### Computed band gaps of crystals of space group P4/mmm

r2SCANh calculations with VASP were performed for 8 crystals of space group P4/mmm, and the resulting band gaps are given in the table. All calculations were carried out on structures previously relaxed with PBEsol. The values of the mean atomic mass are derived from the composition alone and are not results of the calculations.

| crystal | band gap (eV) | mean atomic mass (u) |
|---|---|---|
| NaLiBr2 | 6.0 | 47.43 |
| K2HCl | 4.8 | 28.66 |
| BaCaZr2O6 | 4.6 | 45.59 |
| BaSrZr2O6 | 4.6 | 50.34 |
| ZrSnPb2O6 | 3.6 | 72.03 |
| Ba2ZrTiO6 | 3.0 | 50.97 |
| TiSnPb2O6 | 2.9 | 67.70 |
| ZrTiPb2O6 | 2.7 | 64.95 |

As a general tendency, crystals whose band gap is larger have a lower mean atomic mass. This tendency is not followed by ZrSnPb2O6 and ZrTiPb2O6. Although the band gap of ZrSnPb2O6 is larger (3.6 eV against 2.7 eV), its mean atomic mass of 72.03 u is higher than the 64.95 u of ZrTiPb2O6. The mean band gap is 2.9 eV for the 3 members that contain titanium and 4.7 eV for the remainder of the set. The upper end of the band gap range is occupied by NaLiBr2 (6.0 eV) and the lower end by ZrTiPb2O6 (2.7 eV).